Table of density and mean nearest-neighbour distance for crystals that contain palladium

The table below lists the density and mean nearest-neighbour distance of 7 crystals that contain palladium, calculated with PBEsol in VASP. The mean atomic mass follows from the formula, so it is not a calculated result.

```
crystal     structure  mean atomic mass (u)  density (g/cm³)  mean nearest-neighbour distance (Å)
BaPd2SbN         P4mm                    97            7.848                               2.5185
CuPd2          I4/mmm                    92           11.310                               2.6074
Y2PdPtBi2         R3m                   150           10.189                               2.8643
Sc2Al3Pd3       P-4m2                    61            6.300                               2.7692
GdPd3      Cu3Au type                   119           11.697                               2.8811
CoPdSi4        P4/mmm                    46            5.498                               2.3385
Pd3Bi2Se2        C2/m                   128            9.952                               2.5618
```

- The mean nearest-neighbour distance ranges from 2.3385 Å for CoPdSi4 to 2.8811 Å for GdPd3.
- Taken as a whole, the table shows a tendency for the mean nearest-neighbour distance to be larger in crystals whose density is higher.
- Pd3Bi2Se2 goes against this trend. Its density is higher than that of Sc2Al3Pd3, 9.952 g/cm³ against 6.300 g/cm³. Yet its mean nearest-neighbour distance is smaller, 2.5618 Å against 2.7692 Å.